For 16 crystals of three elements, I calculated the density of states near the Fermi level, volume per atom and formation energy with PBEsol in VASP 6.6.1. The results are in the table below.

```
crystal                    DOS within 0.2 eV of the Fermi level (states/eV per atom)  volume per atom (Å³)  formation energy (eV/atom)
HfBe2Co (Heusler)                                                                0.4                11.337                     -0.1686
Si3Ge2C (I-4m2)                                                                  0.1                16.961                      0.2722
BaInAs (P6_3/mmc)                                                                0.5                30.580                     -0.6182
Al2CuIr (Cmme)                                                                   0.1                13.255                     -0.6702
Mn3NiO (P4/mmm)                                                                  1.2                10.722                     -0.1502
Cu2AgSn2 (C2/m)                                                                  0.3                17.651                      0.0613
InCuSn (Cm)                                                                      0.3                20.731                      0.0799
TaSF2 (P4/mmm)                                                                   0.4                19.135                     -2.0112
Ti3C2N (P-3m1)                                                                   0.2                 9.705                     -1.2918
TiTaMo2 (Imm2)                                                                   0.9                15.928                     -0.1573
TiSnO (P3m1)                                                                     0.5                18.695                     -1.5685
CaCuAs (P6_3/mmc)                                                                0.1                19.383                     -0.8261
Ni3Si5Sb (P3m1)                                                                  0.2                14.569                     -0.3403
LuCuO3 (cubic perovskite)                                                        0.2                10.276                     -1.7974
SiGe4C5 (Cm)                                                                     0.1                11.639                      0.5562
Ta2PtRu (I4/mmm)                                                                 0.7                15.676                     -0.4802
```

I see no clear relation between the density of states near the Fermi level and the formation energy in this table. The formation energy ranges from -2.0112 eV/atom for TaSF2 to 0.5562 eV/atom for SiGe4C5.